# Computed Grüneisen parameter, heat capacity at 300 K, Young's modulus and linear thermal expansion coefficient at 300 K, crystals that contain boron

The table lists Grüneisen parameter, heat capacity at 300 K, Young's modulus and linear thermal expansion coefficient at 300 K for 11 crystals that contain boron, calculated with PBE in VASP.

| crystal | Grüneisen parameter at 300 K | isobaric heat capacity at 300 K (J/(K·mol of atoms)) | Young's modulus (GPa) | linear thermal expansion at 300 K (×10⁻⁶/K) |
|---|---|---|---|---|
| AlB2P3 (Imm2) | 0.66 | 18 | 225.0 | 3.55 |
| BP (zinc blende) | 0.72 | 15 | 365.5 | 3.11 |
| Al3BN4 (P-43m) | 0.98 | 15 | 358.5 | 3.76 |
| AlBN2 (P-4m2) | 1.08 | 13 | 433.1 | 3.73 |
| TiB2 (P6/mmm) | 1.31 | 15 | 575.9 | 4.96 |
| HfB (rock salt) | 1.35 | 21 | 226.3 | 6.29 |
| ZrB2 (P6/mmm) | 1.36 | 16 | 526.6 | 4.99 |
| HfB2 (P6/mmm) | 1.40 | 16 | 552.5 | 5.01 |
| Ti2NbB6 (R-3m) | 1.40 | 16 | 549.8 | 5.10 |
| Ti2TaB6 (R-3m) | 1.42 | 16 | 568.6 | 5.08 |
| VB2 (P6/mmm) | 1.50 | 15 | 565.6 | 5.78 |

TiB2 has the highest Young's modulus (575.9 GPa), AlB2P3 the lowest (225.0 GPa). As a rule, though not without exceptions, a crystal with a higher Young's modulus also has a larger Grüneisen parameter. TiB2 and Ti2NbB6 run against this: TiB2 has the higher Young's modulus (575.9 GPa against 549.8 GPa), yet its Grüneisen parameter is smaller, 1.31 against 1.40. AlB2P3 and HfB have nearly the same Young's modulus (225.0 GPa and 226.3 GPa), but their Grüneisen parameter differs clearly: 0.66 against 1.35.